### Calculated band gaps of crystals that contain nitrogen

The values of band gaps in this table are calculated, not measured. They come from HSE06@PBE runs in GPAW for 11 crystals that contain nitrogen. Structures were relaxed beforehand with PBE. The mean atomic mass needs no calculation. The formula fixes it.

```
crystal,mean atomic mass (u),band gap (eV)
Sr2IN (R-3m),79.04,2.756
Hf5SiN8 (R-3m),73.76,2.181
Ge3Sn3N8 (P-6),49.01,1.725
Mg3In2N4 (C2/c),39.84,1.110
Al2GaAsN2 (P2_1),37.77,2.887
AlGa4N5 (Cm),37.59,3.197
AlAgSi2N4 (I-4),30.88,3.041
Al7InN8 (P3m1),25.98,2.482
Al3BP2N2 (Pm),22.71,1.420
AlN (WC type),20.49,1.248
SiC2N4 (Cc),15.45,2.931
```

Knowing the mean atomic mass of a crystal in this table says little about its band gap. The band gap ranges from 1.110 eV for Mg3In2N4 to 3.197 eV for AlGa4N5.